Computed change in volume per atom and density of states near the Fermi level of point defects in crystals that contain boron

What follows is a table of 9 point defects in crystals that contain boron with their change in volume per atom and density of states near the Fermi level. None of the values is measured. All were calculated at the PBEsol level using the unnamed plane-wave code.

| crystal | crystal structure | defect | change in volume (%) | DOS within 0.4 eV of the Fermi level (states/eV per atom) |
|---|---|---|---|---|
| Ni2B | I4/mcm | P-doped, cell of 24 atoms | 3.22 | 0.632 |
| W2B | I4/mcm | Ga-doped, cell of 24 atoms | 3.00 | 0.558 |
| Ta5B6 | Cmmm | 8.33% N | 1.09 | 0.281 |
| Mn2AlB2 | Cmmm | Fe-doped, cell of 25 atoms | 0.34 | 0.565 |
| ThIr3B2 | P6/mmm | Ru-doped, cell of 36 atoms | -0.23 | 0.403 |
| B7P2N5 | R3m | 25% Si | -0.27 | 0.086 |
| Ta3V3B4 | P2/m | 12.5% N | -0.94 | 0.334 |
| ScB2 | P6/mmm | Mo-doped, cell of 54 atoms | -1.29 | 0.270 |
| WB3 | R-3m | 25% V | -1.84 | 0.113 |

There is a tendency here: where the density of states near the Fermi level is higher, the change in volume per atom is mostly larger as well. One exception is Ru-doped ThIr3B2 compared with Ta5B6 with 8.33% N. Although the density of states near the Fermi level of Ru-doped ThIr3B2 is higher, at 0.403 states/eV per atom against 0.281 states/eV per atom, its change in volume per atom of -0.23 % is smaller than the 1.09 % of Ta5B6 with 8.33% N. A second exception concerns Mo-doped ScB2 and B7P2N5 with 25% Si. Mo-doped ScB2 has the higher density of states near the Fermi level, 0.270 states/eV per atom against 0.086 states/eV per atom, yet its change in volume per atom is smaller than that of B7P2N5 with 25% Si, -1.29 % against -0.27 %. A close match in density of states near the Fermi level does not guarantee one in change in volume per atom. Ga-doped W2B and Fe-doped Mn2AlB2, at 0.558 states/eV per atom and 0.565 states/eV per atom, have changes in volume per atom of 3.00 % and 0.34 %. The density of states near the Fermi level spans from 0.086 states/eV per atom for B7P2N5 with 25% Si up to 0.632 states/eV per atom for P-doped Ni2B.